**Change in volume per atom and distance to the site's neighbours for a set of point defects in crystals that contain sulfur**

The table below lists the change in volume per atom and distance to the site's neighbours of 6 point defects in crystals that contain sulfur, all calculated with AM05 in VASP.

| crystal | crystal structure | defect | change in volume (%) | mean distance to neighbours (Å) |
|---|---|---|---|---|
| Li2GePbS4 | I-42m | Al-doped, cell of 32 atoms | 0.24 | 2.2474 |
| Ni3Pb2S2 | R-3m | Mg-doped, cell of 28 atoms | 2.63 | 2.3449 |
| Cd3SeS2 | P3m1 | 16.7% Ga | -1.26 | 2.4950 |
| ZnS | zinc blende | Bi-doped, cell of 32 atoms | 3.05 | 2.5960 |
| HgS | zinc blende | Pb-doped, cell of 32 atoms | 1.87 | 2.7924 |
| Mg3Pb4Se4S3 | R3m | 25% Sn | -0.99 | 2.9511 |

For the distance to the site's neighbours, the extremes are Mg3Pb4Se4S3 with 25% Sn (2.9511 Å) and Al-doped Li2GePbS4 (2.2474 Å), the former being the largest and the latter the smallest. Sorting the crystals by distance to the site's neighbours does not bring any clear order to the change in volume per atom.